Minimum direct gap and density for a set of crystals of two elements

We calculated the minimum direct gap and density of 15 crystals of two elements. The method was r2SCAN+D3(BJ), and the program was VASP.

| crystal | minimum direct gap (eV) | density (g/cm³) |
|---|---|---|
| HfO2 (CdI2 type) | 5.54 | 8.5 |
| CuI (P4/nmm) | 2.07 | 6.1 |
| BiI3 (R-3) | 2.77 | 5.6 |
| BaI2 (P-62m) | 3.43 | 5.2 |
| GaSe (P6_3mc) | 1.43 | 5.0 |
| AlTe (R-3m) | 2.04 | 4.1 |
| AsS (C2/c) | 2.04 | 3.6 |
| BN (wurtzite) | 8.99 | 3.5 |
| PBr2 (P-1) | 2.29 | 3.4 |
| GeS2 (P3_121) | 2.36 | 3.3 |
| Al4C3 (R-3m) | 2.38 | 3.0 |
| TiS2 (R-3m) | 0.63 | 3.0 |
| KF (rock salt) | 7.01 | 2.6 |
| BeCl2 (CdI2 type) | 6.94 | 2.6 |
| SiH (P-3m1) | 2.42 | 1.5 |

In this table, the density and the minimum direct gap show no clear relation. BN has the largest minimum direct gap in the table, 8.99 eV. TiS2 has the smallest, 0.63 eV.